In this exercise we look at 9 point defects in crystals that contain hafnium. For each one, the change in volume per atom, density of states near the Fermi level and distance to the site's neighbours were calculated with LDA, using VASP 6.6.1.

```
crystal    crystal structure                      defect  change in volume (%)  DOS within 0.4 eV of the Fermi level (states/eV per atom)  mean distance to neighbours (Å)
Hf2Ru2AsP                P-6  Pb-doped, cell of 36 atoms                   1.8                                                       0.50                             2.78
MgHfP2                  R-3m  Se-doped, cell of 28 atoms                   0.6                                                       0.19                             2.73
ZrHfN2                 P-3m1  Bi-doped, cell of 32 atoms                   2.2                                                       0.26                             2.42
HfNbCN                   R3m                     14.3% O                   0.3                                                       0.32                             2.31
HfTiC2                  R-3m  Ag-doped, cell of 28 atoms                   1.1                                                       0.22                             2.26
ZrHfTiN3                P3m1   V-doped, cell of 24 atoms                  -2.0                                                       0.38                             2.16
HfTiN2                P4/mmm                     12.5% W                  -1.0                                                       0.38                             2.16
HfWN                    P31m                     16.7% C                   0.5                                                       0.30                             2.16
HfTi2CN2               P-3m1   V-doped, cell of 24 atoms                  -0.8                                                       0.33                             2.13
```

- If we sort by change in volume per atom, Bi-doped ZrHfN2 comes out on top with 2.2 % and V-doped ZrHfTiN3 ends up last with -2.0 %.
- As a rule, distance to the site's neighbours and change in volume per atom move together in this table. A larger distance to the site's neighbours tends to come with a larger change in volume per atom, though not in every case.
- An exception appears with V-doped ZrHfTiN3 and V-doped HfTi2CN2. Although V-doped ZrHfTiN3 has the larger distance to the site's neighbours (2.16 Å against 2.13 Å), its change in volume per atom of -2.0 % is smaller than the -0.8 % of V-doped HfTi2CN2.
- The 4 crystals that contain titanium have a mean change in volume per atom of -0.7 %. For the others, the mean is 1.1 %.